Crystals of four elements compared by effective electron mass and minimum direct gap

For this comparison I took 7 crystals of four elements and calculated their effective electron mass and minimum direct gap with LDA, using GPAW. Before these calculations, I had relaxed the crystal structures with PBE.

| crystal | electron mass (mₑ) | minimum direct gap (eV) |
|---|---|---|
| Al2Ga2AsP3 (Cm) | 0.129 | 1.10 |
| Ga3In4BN8 (Pm) | 0.075 | 0.33 |
| Sc2AlGaO6 (R3) | 0.611 | 4.39 |
| BaZrAl2O6 (R32) | 0.837 | 3.02 |
| HfSi2GeO8 (I-4m2) | 0.360 | 1.17 |
| Si2GeSnO8 (P1) | 0.649 | 2.95 |
| Hf2SiSnO8 (Cmm2) | 0.440 | 2.61 |

Crystals with a larger effective electron mass mostly turn out to have a larger minimum direct gap as well. The tendency does not hold for BaZrAl2O6 compared with Sc2AlGaO6. Although the effective electron mass of BaZrAl2O6 is larger (0.837 mₑ against 0.611 mₑ), its minimum direct gap, 3.02 eV, is smaller than the 4.39 eV of Sc2AlGaO6. The 3 crystals that contain gallium average 0.272 mₑ in effective electron mass. The remaining ones average 0.572 mₑ. Of all the crystals in the table, BaZrAl2O6 has the largest effective electron mass, 0.837 mₑ. The smallest effective electron mass, 0.075 mₑ, belongs to Ga3In4BN8.